Calculated surface energy and mean nearest-neighbour distance of films with (11-20) faces

UPET was used with PET-MAD-S 1.6+D3(BJ) to calculate the surface energy and mean nearest-neighbour distance of the 13 films with (11-20) faces tabulated below.

\begin{tabular}{lrrrr}
\hline
crystal & crystal structure & film & surface energy (J/m²) & mean nearest-neighbour distance (Å) \\
\hline
TiSiC2(11-20) & R3m & 6.3 Å & 2.4 & 1.87 \\
YAlO3(11-20) & R-3c & 10.6 Å & 1.8 & 1.93 \\
Al2CS(11-20) & P3m1 & 5.2 Å & 1.5 & 1.99 \\
ZnSiN2(11-20) & P3m1 & 7.6 Å & 1.5 & 1.75 \\
AlBN2(11-20) & P3m1 & 5.7 Å & 0.9 & 1.54 \\
Al4SbAs3(11-20) & R3m & 10.4 Å & 0.9 & 2.46 \\
AlGa4As5(11-20) & R3m & 4.0 Å & 0.7 & 2.40 \\
Al2PN(11-20) & P3m1 & 6.9 Å & 0.7 & 1.95 \\
BeSe(11-20) & wurtzite & 11.0 Å & 0.7 & 2.18 \\
NaS(11-20) & P6\_3/mmc & 8.9 Å & 0.6 & 2.45 \\
Al2InSb3(11-20) & P3m1 & 4.5 Å & 0.6 & 2.65 \\
CsRbSnF6(11-20) & P3m1 & 6.2 Å & 0.4 & 2.15 \\
HgSe(11-20) & wurtzite & 8.9 Å & 0.3 & 2.59 \\
\hline
\end{tabular}

TiSiC2(11-20) has the highest surface energy of all entries, at 2.4 J/m². At the other end is HgSe(11-20), with 0.3 J/m². On the whole, surface energy and mean nearest-neighbour distance move in opposite directions: where the surface energy is higher, the mean nearest-neighbour distance tends to be smaller. The trend does not hold for Al4SbAs3(11-20) and CsRbSnF6(11-20). Although Al4SbAs3(11-20) has the higher surface energy of the two (0.9 J/m² versus 0.4 J/m²), its mean nearest-neighbour distance of 2.46 Å is larger than that of CsRbSnF6(11-20) (2.15 Å). YAlO3(11-20) is a further exception: its surface energy of 1.8 J/m² is higher than the 0.9 J/m² of AlBN2(11-20), yet its mean nearest-neighbour distance of 1.93 Å is larger than that of AlBN2(11-20) (1.54 Å).